Films with (110) faces: surface energy, mean nearest-neighbour distance and density of states near the Fermi level

This page collects surface energy, mean nearest-neighbour distance and density of states near the Fermi level for 12 films with (110) faces. All values come from PBE calculations in SIESTA 5.4.2.

```
crystal       crystal structure    film  surface energy (J/m²)  mean nearest-neighbour distance (Å)  DOS within 0.2 eV of the Fermi level (states/eV per atom)
Ti2ZnSn(110)               Pmmm  11.8 Å                  1.299                               2.8151                                                        1.1
LiAg(110)             CsCl type  11.2 Å                  0.733                               2.7034                                                        0.3
Zn2NiCu(110)             P4/mmm   7.7 Å                  1.831                               2.4867                                                        0.4
BeFeNi2(110)             P4/mmm   3.6 Å                  2.694                               2.2494                                                        0.9
AlCu(110)                P4/mmm   4.1 Å                  1.331                               2.6252                                                        0.4
AlPd(110)             CsCl type   6.5 Å                  1.300                               2.6169                                                        0.4
Ti2ZnPt(110)               P4mm   6.8 Å                  1.841                               2.6350                                                        1.1
Al(110)                     fcc   9.9 Å                  1.089                               2.8146                                                        0.5
IrO2(110)                rutile   9.5 Å                  1.625                               1.9708                                                        0.7
HgRu2Si(110)             P4/mmm   6.2 Å                  1.724                               2.5746                                                        1.2
Fe2CoNi(110)             P4/mmm   6.1 Å                  2.307                               2.4140                                                        0.8
Li(110)                     fcc   9.2 Å                  0.623                               3.0074                                                        0.5
```

Most crystals that have a higher surface energy show a smaller mean nearest-neighbour distance. Compare Ti2ZnPt(110) with IrO2(110): Ti2ZnPt(110) has the higher surface energy, 1.841 J/m² against 1.625 J/m², while its mean nearest-neighbour distance of 2.6350 Å is larger than the 1.9708 Å of IrO2(110). The tendency also fails for Ti2ZnSn(110) and LiAg(110). Ti2ZnSn(110) reaches a higher surface energy than LiAg(110), 1.299 J/m² against 0.733 J/m², and still ends up with a larger mean nearest-neighbour distance: 2.8151 Å compared with 2.7034 Å. Of all crystals in the table, Li(110) has the largest mean nearest-neighbour distance (3.0074 Å) and IrO2(110) the smallest (1.9708 Å).